# The effective electron mass and band gap of crystals that contain indium, calculated

The table gives effective electron mass and band gap for 7 crystals that contain indium, calculated with PBEsol in Quantum ESPRESSO. Mean atomic mass is not a calculated result. It follows from the formula.

| crystal | structure | mean atomic mass (u) | electron mass (mₑ) | band gap (eV) |
|---|---|---|---|---|
| YInSeS | R3m | 78.7 | 0.54 | 0.5 |
| In3BiO6 | R3 | 64.9 | 0.80 | 1.8 |
| Al2In6AsP7 | P3m1 | 64.7 | 0.08 | 0.9 |
| AlIn3P4 | Amm2 | 61.9 | 0.09 | 1.0 |
| YInN2 | Cm | 57.9 | 0.17 | 1.2 |
| Ga6InN7 | R-3m | 45.1 | 0.23 | 0.4 |
| Al2Ga5InN8 | I-4m2 | 39.3 | 0.18 | 1.7 |

In3BiO6 has the largest band gap in the table, at 1.8 eV, and Ga6InN7 the smallest, at 0.4 eV. Knowing the effective electron mass of a crystal in this table says little about its band gap.